**Calculated ionisation energy and electron affinity for films that contain phosphorus**

Here are ionisation energy and electron affinity for 11 films that contain phosphorus. Every value was calculated with PBEsol, using GPAW.

| crystal | crystal structure | film | ionisation energy (eV) | electron affinity (eV) |
|---|---|---|---|---|
| Na4HgP2(11-20) | R-3m | 9.9 Å | 3.5 | 2.73 |
| Na3PS4(001) | I-43m | 6.9 Å | 5.9 | 3.28 |
| Al4Sb2AsP(010) | Cm | 4.1 Å | 5.4 | 3.82 |
| GeSnPCl(11-20) | R3m | 3.9 Å | 4.5 | 3.88 |
| Ga3InP4(010) | Cm | 7.8 Å | 5.3 | 4.08 |
| AlIn2P2N(11-20) | P3m1 | 7.7 Å | 5.4 | 4.46 |
| GaIn2P3(010) | Imm2 | 6.1 Å | 5.0 | 4.47 |
| In2PN(11-20) | P3m1 | 7.6 Å | 5.3 | 4.61 |
| BPC2(110) | – | 11 Å, B at the surface | 5.1 | 4.69 |
| Al2B3P5(010) | Cm | 6.8 Å | 5.5 | 4.80 |
| Hg2P3Cl(001) | C2/c | 11.2 Å | 5.2 | 4.82 |

No clear trend links electron affinity to ionisation energy in this set. The highest ionisation energy in the table belongs to Na3PS4(001) at 5.9 eV, and the lowest to Na4HgP2(11-20) at 3.5 eV.